### Band gaps of crystals of two elements

The table lists the band gaps of 15 crystals of two elements, calculated with DSH in VASP. Before these calculations, the crystal structures were relaxed with r2SCAN. No calculation is needed for the mean atomic mass, which the formula fixes.

| crystal | structure | band gap (eV) | mean atomic mass (u) |
|---|---|---|---|
| Ta2O5 | Pmmn | 4.73 | 63 |
| ZnTe | zinc blende | 2.46 | 96 |
| La2Se3 | P-3m1 | 2.88 | 103 |
| BAs | wurtzite | 1.84 | 43 |
| SrO | P6_3/mmc | 5.80 | 52 |
| La2S3 | P-3m1 | 3.51 | 75 |
| SiO2 | P1 | 11.09 | 20 |
| GeO2 | P1 | 8.73 | 35 |
| Y2S3 | P-3m1 | 3.02 | 55 |
| ZnTe | P6_3mc | 2.59 | 96 |
| SnO2 | P1 | 6.69 | 50 |
| CdS | wurtzite | 2.59 | 72 |
| SnO2 | Pbcn | 4.33 | 50 |
| BeS | zinc blende | 4.64 | 21 |
| MgO | rock salt | 8.28 | 20 |

Across the table, mean atomic mass and band gap mostly move in opposite directions, a higher mean atomic mass usually meaning a smaller band gap. Despite a mean atomic mass of 75 u, higher than the 43 u of BAs, La2S3 has a band gap of 3.51 eV, which is larger than the 1.84 eV of BAs. Taken as a group, the 7 crystals that contain oxygen have a mean band gap of 7.09 eV, while the others have one of 2.94 eV. Down the group, the band gap falls at every step: SiO2 11.09 eV, GeO2 8.73 eV, SnO2 (P1) 6.69 eV.